**Calculated volume per atom, band gap and density of crystals that contain beryllium**

I calculated the volume per atom, band gap and density of 18 crystals that contain beryllium with SCAN, using VASP, and the values are collected below.

| crystal | structure | volume per atom (Å³) | band gap (eV) | density (g/cm³) |
|---|---|---|---|---|
| ZnBePb2As4 | I-42m | 24.695 | 0.0 | 6.6 |
| BeTe | rock salt | 19.006 | 0.0 | 6.0 |
| BeTe | NiAs type | 19.098 | 0.0 | 5.9 |
| ZrBeSi | P6_3/mmc | 14.478 | 0.0 | 4.9 |
| BeNi | CsCl type | 8.546 | 0.0 | 6.6 |
| ZnBeSn2As4 | I-42m | 23.634 | 0.3 | 5.4 |
| K2Be2SbAs | P-6m2 | 25.137 | 0.8 | 3.2 |
| MgBe2As2 | P-3m1 | 15.780 | 0.8 | 4.0 |
| Li2Be2SbAs | P-6m2 | 17.554 | 1.1 | 3.6 |
| BeS2 | Cccm | 20.794 | 1.5 | 1.9 |
| Be2TeSe | P-4m2 | 19.732 | 2.2 | 4.7 |
| BeTe | wurtzite | 22.449 | 2.5 | 5.1 |
| BeSiN2 | I-42d | 8.293 | 4.2 | 3.3 |
| BeWO4 | F-43m | 19.839 | 5.1 | 3.6 |
| BeO | zinc blende | 6.814 | 7.8 | 3.0 |
| BeSO4 | I-4 | 11.524 | 7.9 | 2.5 |
| BeO | P4_2/mnm | 7.076 | 8.1 | 2.9 |
| BeO | wurtzite | 6.822 | 8.6 | 3.0 |

- Most crystals with a larger band gap have a lower density.
- This does not hold for BeTe (wurtzite) and K2Be2SbAs. With 2.5 eV against 0.8 eV, BeTe (wurtzite) has the larger band gap, yet its density is higher: 5.1 g/cm³ against 3.2 g/cm³.
- Taking the 5 crystals that contain oxygen separately, I get a mean density of 3.0 g/cm³. The other crystals average 4.7 g/cm³.